The following table covers 12 crystals of space group Cmmm and gives their formation energy, Poisson's ratio and Young's modulus as calculated with SevenNet-0 in SevenNet 0.13.0.

<table>
<tr><th>crystal</th><th>formation energy (eV/atom)</th><th>Poisson's ratio</th><th>Young's modulus (GPa)</th></tr>
<tr><td>NaLiTa2O6</td><td>-2.67</td><td>0.21</td><td>238.1</td></tr>
<tr><td>NbSb2O7F</td><td>-1.74</td><td>0.28</td><td>257.3</td></tr>
<tr><td>CdSn2Pb3Te6</td><td>-0.37</td><td>0.29</td><td>46.7</td></tr>
<tr><td>La3TiAl2O9</td><td>-3.29</td><td>0.31</td><td>197.6</td></tr>
<tr><td>Sr3TiRu2O9</td><td>-2.25</td><td>0.32</td><td>167.7</td></tr>
<tr><td>YTaO4</td><td>-3.18</td><td>0.33</td><td>167.1</td></tr>
<tr><td>YNbO4</td><td>-2.99</td><td>0.34</td><td>150.3</td></tr>
<tr><td>YbPd3Pt2</td><td>-0.52</td><td>0.35</td><td>129.8</td></tr>
<tr><td>Fe7PdPt8</td><td>-0.17</td><td>0.36</td><td>144.9</td></tr>
<tr><td>Mn2Ni9Pt</td><td>-0.07</td><td>0.36</td><td>162.9</td></tr>
<tr><td>Ni2PtRu3</td><td>0.11</td><td>0.41</td><td>120.1</td></tr>
<tr><td>Nb2CuRu</td><td>0.04</td><td>0.41</td><td>81.7</td></tr>
</table>

Crystals with a higher formation energy mostly have a lower Young's modulus. One exception is NbSb2O7F compared with YTaO4. Its formation energy is higher (-1.74 eV/atom against -3.18 eV/atom), while its Young's modulus is higher (257.3 GPa against 167.1 GPa). The mean Young's modulus is 196.3 GPa over the 6 crystals that contain oxygen and 114.4 GPa over the others. The Young's modulus ranges from 46.7 GPa for CdSn2Pb3Te6 up to 257.3 GPa for NbSb2O7F.